# Computed longitudinal speed of sound and bulk modulus of crystals that contain tellurium

For 7 crystals that contain tellurium, the longitudinal speed of sound and bulk modulus given below were calculated with PET-OMAD-S using UPET.

| crystal | longitudinal speed of sound (km/s) | bulk modulus (GPa) |
|---|---|---|
| Zr8TeSe3N8 (Imm2) | 6.179 | 150 |
| PdPtTe2 (P-3m1) | 3.679 | 115 |
| Cd3HgTe3S (Pm) | 3.129 | 43 |
| Ge4Te3Se (R3m) | 3.472 | 40 |
| MgCdTe2 (P3m1) | 3.343 | 37 |
| ZnCdHg10Te12 (P1) | 2.373 | 31 |
| NaMg2AlTe4 (I-42m) | 3.370 | 31 |

A higher longitudinal speed of sound tends to go with a higher bulk modulus in this table. NaMg2AlTe4 and Cd3HgTe3S go against this tendency: NaMg2AlTe4 has the higher longitudinal speed of sound (3.370 km/s against 3.129 km/s), yet its bulk modulus, 31 GPa, is lower than that of Cd3HgTe3S, 43 GPa.